### Table of density, longitudinal speed of sound and bulk modulus for crystals that contain tellurium

Listed below are the calculated density, longitudinal speed of sound and bulk modulus of 21 crystals that contain tellurium. The calculations were done with Stillinger-Weber in LAMMPS.

```
crystal	structure	density (g/cm³)	longitudinal speed of sound (km/s)	bulk modulus (GPa)
ZnCd4Hg3Te8	C2	6.697	3.185	43.96
ZnCdHgTe3	P1	6.601	3.253	45.77
Cd3Hg2Te3Se2	R3m	6.771	3.279	46.18
HgZnTe2	P-4m2	6.997	3.147	47.09
Zn3Cd6HgTe8Se2	C2	6.045	3.535	47.56
Cd3Hg3Te4S2	Pm	6.841	3.302	48.06
Zn2CdTe3	Cmc2_1	5.746	3.626	48.63
ZnHg3Te2Se2	Pm	7.657	3.058	48.89
Cd5Te2SeS2	R3m	5.533	3.919	49.41
ZnHg8Te6S3	P31m	7.804	3.073	50.88
HgTe	P6_422	8.695	2.662	52.77
Zn3CdTe4	P-43m	5.727	3.793	53.54
Cd5TeSe2S2	Imm2	5.478	4.172	53.65
ZnHg2Te2S	Imm2	7.305	3.256	55.06
Hg4TeSeS2	Pm	8.023	3.184	55.90
Zn7HgTe7Se	Pm	5.998	3.794	57.21
Zn6Te5Se	C2	5.610	4.034	59.76
Zn4Cd4Te5S3	P3m1	5.503	4.101	59.90
Zn3HgTe2Se2	Cm	6.281	3.998	65.80
ZnHgTeS	P-4m2	6.694	3.814	67.23
Zn6Te4SeS	C222	5.398	4.492	71.39
```

The highest density in the table belongs to HgTe, with 8.695 g/cm³, and the lowest density to Zn6Te4SeS, with 5.398 g/cm³. Looking down the table, one sees that the density mostly runs opposite to the longitudinal speed of sound: crystals with a higher longitudinal speed of sound usually have a lower density.

Zn3HgTe2Se2 is an exception to this trend: its longitudinal speed of sound is higher than that of Zn3CdTe4 (3.998 km/s against 3.793 km/s), yet its density is higher (6.281 g/cm³ against 5.727 g/cm³). Averaged over the 14 crystals that contain mercury, the density is 7.029 g/cm³. For the others, the mean is 5.571 g/cm³. The calculations do not establish that every crystal listed can be made, and some of them exist only on paper.